rev-vdW-DF2 calculations performed in VASP 6.6.1 provide the lattice parameter a and density of the 6 crystals of space group Fm-3m that contain oxygen collected here.

```
crystal	a (Å)	density (g/cm³)
Ba2ZnOsO6	8.113	7.789
Ba2CaOsO6	8.375	6.795
Sc6Al2O	8.789	3.323
Ba2CdOsO6	8.359	7.657
Sc6Ga2O	8.704	4.282
Sc6In2O	8.926	4.813
```

A larger lattice parameter a is, for most entries, accompanied by a lower density. The trend does not hold for Sc6In2O and Sc6Al2O. Although the lattice parameter a of Sc6In2O, 8.926 Å, is larger than that of Sc6Al2O, 8.789 Å, the density of Sc6In2O (4.813 g/cm³) is higher than that of Sc6Al2O (3.323 g/cm³). Ba2ZnOsO6 and Sc6Al2O mark the two ends of the density range, at 7.789 g/cm³ and 3.323 g/cm³ respectively.